Crystals that contain tantalum and their calculated electronic permittivity, band gap and mean nearest-neighbour distance

For 17 crystals that contain tantalum, the electronic permittivity, band gap and mean nearest-neighbour distance were calculated with r2SCAN using the unnamed code, and the results are collected in the table below.

\begin{tabular}{lrrrr}
\hline
crystal & structure & electronic relative permittivity & band gap (eV) & mean nearest-neighbour distance (Å) \\
\hline
MgTaNbO6 & P-42\_1m & 5.0 & 2.85 & 1.99 \\
LaTa3O9 & Pnma & 5.2 & 3.30 & 2.00 \\
RbTaO3 & cubic perovskite & 5.2 & 2.52 & 2.18 \\
LuTa2InO8 & P2 & 4.4 & 4.20 & 1.96 \\
Ba4Ta2O9 & P6\_3/m & 3.6 & 4.59 & 2.15 \\
TaGaO4 & C2/m & 3.9 & 4.71 & 1.89 \\
LiTaO3 & R3c & 4.6 & 4.36 & 1.94 \\
KTaO3 & cubic perovskite & 4.9 & 2.63 & 2.16 \\
Ba2TaAlO6 & Fm-3m & 4.3 & 4.14 & 2.15 \\
Ba2LaTaO6 & R-3 & 4.3 & 4.22 & 2.18 \\
CsTaO3 & cubic perovskite & 5.7 & 2.27 & 2.23 \\
Ta2ZnCd3N6 & C2/m & 9.9 & 1.43 & 2.12 \\
NaTaS3 & R3c & 9.9 & 1.32 & 2.40 \\
Ta2O5 & Cmmm & 4.9 & 2.69 & 1.93 \\
TaCu3S4 & P-43m & 5.8 & 2.09 & 2.32 \\
KLiTa2O6 & Fm-3m & 4.8 & 2.73 & 2.14 \\
Ba2TaBiO6 & R-3 & 5.1 & 2.91 & 2.18 \\
\hline
\end{tabular}

As one element is replaced by its heavier group neighbours (KTaO3 4.9, RbTaO3 5.2, CsTaO3 5.7), the electronic permittivity grows steadily. In most cases, a higher electronic permittivity is accompanied by a smaller band gap. The tendency does not hold for LaTa3O9 and KTaO3. The electronic permittivity is 5.2 for LaTa3O9 and 4.9 for KTaO3, but the band gap of LaTa3O9, 3.30 eV, is larger than the 2.63 eV of KTaO3. The same irregularity appears for LiTaO3 relative to Ba2TaAlO6. Here LiTaO3 has the higher electronic permittivity of the two, with 4.6 against 4.3, and yet its band gap is larger, amounting to 4.36 eV as against 4.14 eV for Ba2TaAlO6.